Listed here are 9 films that contain tellurium with their maximum atomic spin moment and work function, each obtained from a PBEsol calculation in VASP.

```
crystal         crystal structure                     film  max. spin moment of an atom (μB)  work function (eV)
Eu2TeSe(110)               P4/mmm                    6.2 Å                              6.64               3.054
EuTe(001)               rock salt                   15.9 Å                              6.63               3.094
ZnCrTe2(11-20)               R-3m                    5.9 Å                              3.79               4.393
CrPtTe2(11-20)              P-3m1                    6.2 Å                              3.20               4.578
MnTe2(001)                   Pa-3                   12.6 Å                              3.19               4.483
MnCoTeC(100)               Pmn2_1                    7.4 Å                              2.89               4.418
VCuTeO(100)                P4/nmm                    3.6 Å                              1.86               3.916
NiSnTe2(001)                    –  13 Å, Ni at the surface                              0.46               4.633
Fe3Te4S2(010)                   –    9 Å, S at the surface                              0.25               5.000
```

At 5.000 eV, the work function of Fe3Te4S2(010) is the largest in the set, while Eu2TeSe(110) comes lowest with 3.054 eV. Where the work function is larger, the maximum atomic spin moment is usually smaller. The trend does not hold for CrPtTe2(11-20) and VCuTeO(100). Although CrPtTe2(11-20) has the larger work function (4.578 eV against 3.916 eV), its maximum atomic spin moment is larger: 3.20 μB against 1.86 μB.